### Band gap, density and volume per atom of crystals that contain boron

What follows are the calculated band gap, density and volume per atom of 10 crystals that contain boron. The method was HSE06, and the program was the unnamed code.

```
crystal            band gap (eV)  density (g/cm³)  volume per atom (Å³)
ScB3N4 (P-43m)              4.22            3.586                  7.72
Ni2BC (Amm2)                0.00            7.373                  7.89
Ni2B (I4/mcm)               0.00            8.343                  8.50
WB2 (P6/mmm)                0.00           13.106                  8.68
NbB (Cmcm)                  0.00            7.645                 11.26
SrB2C2 (I4/mcm)             0.86            3.751                 11.80
TaNbB2 (P4/mmm)             0.00           10.201                 12.02
NaBF4 (Cmcm)               10.26            2.469                 12.31
B2AsP (P-4m2)               1.79            4.222                 12.54
BAs (zinc blende)           1.82            5.242                 13.58
```

In most cases, the crystals with the larger band gap show the lower density. BAs and SrB2C2 go against this tendency. BAs has the larger band gap, 1.82 eV against 0.86 eV. Yet its density is higher, 5.242 g/cm³ against 3.751 g/cm³.